### Results for crystals of space group P2/m: density of states near the Fermi level, mean nearest-neighbour distance and formation energy

Calculations with PBEsol in VASP 6.6.1 were made for 12 crystals of space group P2/m, and the density of states near the Fermi level, mean nearest-neighbour distance and formation energy obtained from them are listed below.

```
crystal    DOS within 0.2 eV of the Fermi level (states/eV per atom)  mean nearest-neighbour distance (Å)  formation energy (eV/atom)
TiRe7                                                           0.87                               2.6217                        0.08
TaW6Mo                                                          0.43                               2.7198                       -0.04
Au3SnSb                                                         0.34                               2.7743                       -0.05
FeCoNiPt                                                        0.88                               2.5394                       -0.06
TiMo7                                                           0.54                               2.6971                       -0.08
Al5Ni                                                           0.38                               2.6305                       -0.15
NiAgSe2S2                                                       0.53                               2.3129                       -0.16
TiNiTe4                                                         0.69                               2.6309                       -0.38
CrReS4                                                          0.37                               2.2612                       -0.55
TiCr2MoN4                                                       0.52                               2.0546                       -0.85
HfTaNb2N4                                                       0.38                               2.1896                       -1.39
ZrTi2NbN4                                                       0.41                               2.1417                       -1.75
```

Of all the crystals listed, Au3SnSb had the largest mean nearest-neighbour distance and TiCr2MoN4 the smallest. As a tendency, the formation energy increased along with the mean nearest-neighbour distance across the table. An exception was found in TiMo7 and TiRe7. Although the mean nearest-neighbour distance was larger for TiMo7 (2.6971 Å) than for TiRe7 (2.6217 Å), the formation energy of TiMo7 was lower: -0.08 eV/atom against 0.08 eV/atom. The tendency was likewise broken by TiNiTe4 when set beside FeCoNiPt. Its mean nearest-neighbour distance was larger, 2.6309 Å as opposed to 2.5394 Å for FeCoNiPt, while its formation energy was lower, -0.38 eV/atom as opposed to -0.06 eV/atom. Such calculations left open whether all these crystals could be made. Some of them had never existed except on paper.